For 12 crystals that contain barium I ran MACE-MPA-0 calculations in MACE 0.3.16. The table shows the resulting Young's modulus, minimum optical phonon frequency and elastic constant C11.

| crystal | Young's modulus (GPa) | min. optical phonon at Γ (cm⁻¹) | C11 (GPa) |
|---|---|---|---|
| BaHfAl4 (F-43m) | 94.0 | 81.2 | 123 |
| BaMgPt6O8 (Pm-3) | 166.8 | 112.4 | 264 |
| BaSrHfSnO6 (P4/mmm) | 224.6 | 40.4 | 284 |
| Ba2HfTiO6 (P4/mmm) | 247.3 | -286.1 | 299 |
| BaSrTi2O6 (Fm-3m) | 267.2 | -180.0 | 299 |
| Ba2YTaO6 (P4/mmm) | 177.6 | -232.5 | 253 |
| Ba2CrSi2O8 (P4bm) | 89.3 | 43.8 | 162 |
| Ba3GeTe4 (Pm-3m) | 41.4 | -145.0 | 72 |
| BaNaNbSnO6 (F-43m) | 215.4 | -66.7 | 279 |
| PaBa2NdO6 (Fm-3m) | 128.7 | -159.8 | 214 |
| BaSrHfTaO6 (F-43m) | 194.1 | -56.2 | 290 |
| BaCaTa2O6 (P4/mmm) | 161.4 | -112.6 | 330 |

The Young's modulus ranges from 41.4 GPa for Ba3GeTe4 up to 267.2 GPa for BaSrTi2O6. I see a tendency for a higher elastic constant C11 to come with a higher Young's modulus, with a few entries that don't follow it.

I'd point to BaCaTa2O6 and BaSrHfSnO6 as one exception. The elastic constant C11 is 330 GPa for BaCaTa2O6 and 284 GPa for BaSrHfSnO6, while the Young's modulus is 161.4 GPa for BaCaTa2O6 and 224.6 GPa for BaSrHfSnO6, so the Young's modulus of BaCaTa2O6 is lower despite its higher elastic constant C11. The mean Young's modulus is 228.6 GPa among the 3 crystals that contain strontium, against 146.9 GPa among those that don't. In the table I list imaginary frequencies as negative numbers, so any negative entry means the structure is not stable in this form.